## Values of formation energy and density for crystals of space group C2/m that contain oxygen

Values of formation energy and density are given for 15 crystals of space group C2/m that contain oxygen. They were obtained from PBE calculations run in VASP.

```
crystal      formation energy (eV/atom)  density (g/cm³)
Mg3Zn2O5                         −2.158              4.8
MnSnAs2O8                        −1.342              4.6
Hf5N5O2                          −2.125             11.8
Mg3ZnO4                          −2.375              4.3
TiC3O8                           −0.217              3.0
Mg9ZnCd2O12                      −2.286              4.7
Li2CO3                           −1.833              2.2
Mg2Sn3O5                         −1.589              5.3
SnO2                             −1.505              5.7
YTaO4                            −3.232              5.9
V4Cu2O11                         −1.947              4.3
GaBiO3                           −1.380              7.8
CrPtO2                           −1.354             10.3
SrRuO3                           −1.788              6.0
Mg8ZnCdO10                       −2.383              4.4
```

No clear relation between formation energy and density appears in this table. Extremes of formation energy: maximum −0.217 eV/atom (TiC3O8), minimum −3.232 eV/atom (YTaO4). Whether each of these crystals can actually be made is not determined by such calculations, and some are known only on paper.